The data cover 10 crystals of space group R-3m. Their maximum atomic spin moment and formation energy were computed in VASP 6.6.1 at the PBE level. The mean atomic mass is not a result of the calculations. It follows from the formula.

| crystal | max. spin moment of an atom (μB) | formation energy (eV/atom) | mean atomic mass (u) |
|---|---|---|---|
| K4CrPtF12 | 1.91 | -2.44 | 35.1 |
| CaMnO2 | 4.45 | -2.10 | 31.8 |
| KCrS2 | 2.95 | -0.94 | 38.8 |
| Ti6Mn2BC4 | 2.55 | -0.46 | 35.1 |
| K4NiAu6Pb2 | 0.00 | -0.21 | 139.3 |
| BaFe12B6 | 2.13 | -0.17 | 45.9 |
| Mn3SnC | 1.76 | -0.08 | 59.1 |
| V6FeMo6 | 0.97 | 0.05 | 72.1 |
| FeCo | 2.49 | 0.06 | 57.4 |
| CoAg | 1.82 | 0.43 | 83.4 |

The formation energy and the mean atomic mass tend to rise together. Where the formation energy is higher, the mean atomic mass is mostly higher too. Against the trend, the mean atomic mass of FeCo is lower than that of K4NiAu6Pb2, at 57.4 u against 139.3 u. This holds although the formation energy of FeCo is higher, at 0.06 eV/atom against -0.21 eV/atom. The formation energy ranges from -2.44 eV/atom for K4CrPtF12 to 0.43 eV/atom for CoAg. The 3 crystals that contain potassium have a mean formation energy of -1.20 eV/atom. The other crystals have a mean of -0.32 eV/atom.